### Density and mean nearest-neighbour distance of crystals that contain niobium

Using SevenNet at the SevenNet-l3i5 level, we obtain the density and mean nearest-neighbour distance for 18 crystals that contain niobium. The table below summarizes them. The column of mean atomic masses follows from the formulas and owes nothing to the calculations.

```
crystal             density (g/cm³)  mean atomic mass (u)  mean nearest-neighbour distance (Å)
Zr3NbO8 (Pmmm)                6.086                 41.21                                2.207
BaCaNb2O6 (P4mm)              5.471                 45.92                                2.181
BaSrNb2O6 (P4/mmm)            6.001                 50.68                                2.223
Ti3NbSi4 (Pmmm)               4.777                 43.61                                2.615
NbIr (Pmma)                  14.553                142.56                                2.774
TiTaNb2Cu4 (P4mm)             9.228                 83.60                                2.638
Nb3S2O2 (Pm)                  5.092                 53.55                                2.237
TaNb2W (F-43m)               12.882                137.65                                2.846
NbGeC2 (P3m1)                 5.870                 47.39                                2.036
KNaNb2O6 (R3m)                4.273                 34.39                                2.064
NbP (rock salt)               6.275                 61.94                                2.540
TaNb2N3 (C2/m)               10.178                 68.13                                2.164
TaNbS8 (P422)                 4.590                 53.03                                2.257
HfTiNbVO8 (Cm)                5.313                 41.52                                1.985
TiNbGe4 (F222)                7.315                 71.88                                2.666
KLaNbRuO6 (F-43m)             5.981                 46.80                                2.172
Ti3NbAl2C2 (P3m1)             4.601                 39.31                                2.315
Y2ScNbO7 (Cm)                 3.966                 38.88                                1.990
```

The mean atomic mass and the density largely move together: where the mean atomic mass is higher, the density is usually higher too. TaNbS8 and Zr3NbO8 depart from the trend. With a mean atomic mass of 53.03 u, TaNbS8 exceeds Zr3NbO8 (41.21 u), yet the density of TaNbS8, 4.590 g/cm³, is lower than that of Zr3NbO8, 6.086 g/cm³. Density equals mean atomic mass over volume per atom. The atoms of TaNbS8 are heavier than those of Zr3NbO8, but the volume per atom, 19.18 Å³ against 11.25 Å³, is larger still in proportion, and so TaNbS8 is the less dense crystal. Nb3S2O2 and KLaNbRuO6 form a further exception. Nb3S2O2 has the higher mean atomic mass (53.55 u against 46.80 u), but its density of 5.092 g/cm³ is lower than the 5.981 g/cm³ of KLaNbRuO6. Although the atoms of Nb3S2O2 weigh more than those of KLaNbRuO6, Nb3S2O2 has the lower density. Its atoms occupy more space, 17.46 Å³ against 12.99 Å³, and this outweighs their greater mass. Averaged over the 4 crystals that contain tantalum, the density is 9.220 g/cm³. For the rest of the table it is 6.112 g/cm³. Among these crystals, NbIr has the highest density, 14.553 g/cm³, and Y2ScNbO7 the lowest, 3.966 g/cm³.